# Crystals that contain zinc: density and minimum direct gap

For 11 crystals that contain zinc, the density and minimum direct gap were calculated with PBE+D3(BJ) in CP2K 2026.2. The values are given below.

| crystal | structure | density (g/cm³) | minimum direct gap (eV) |
|---|---|---|---|
| ZnS | wurtzite | 4.135 | 2.2 |
| ZnS | P6_422 | 4.596 | 1.7 |
| Zn3SeS2 | I-4m2 | 4.554 | 1.7 |
| ZnSn5O6 | Pmm2 | 5.769 | 1.6 |
| MgZn2Cd2S5 | R3m | 3.998 | 1.4 |
| MgZn2O3 | P6_3mc | 4.619 | 1.3 |
| Zn5TeSe2S2 | I-4m2 | 4.986 | 1.1 |
| Zn4Te3S | P-43m | 5.371 | 1.1 |
| MgZn5O6 | P3m1 | 5.070 | 1.0 |
| Zn3SO2 | Imm2 | 5.040 | 0.5 |
| Zn3HgSe4 | Pm | 6.078 | 0.4 |

The minimum direct gap ranges from 0.4 eV for Zn3HgSe4 to 2.2 eV for ZnS (wurtzite). A larger minimum direct gap tends to go with a lower density, though not in every case. Against the tendency, the density of ZnSn5O6 is higher than that of Zn5TeSe2S2 (5.769 g/cm³ against 4.986 g/cm³), although ZnSn5O6 has the larger minimum direct gap (1.6 eV against 1.1 eV).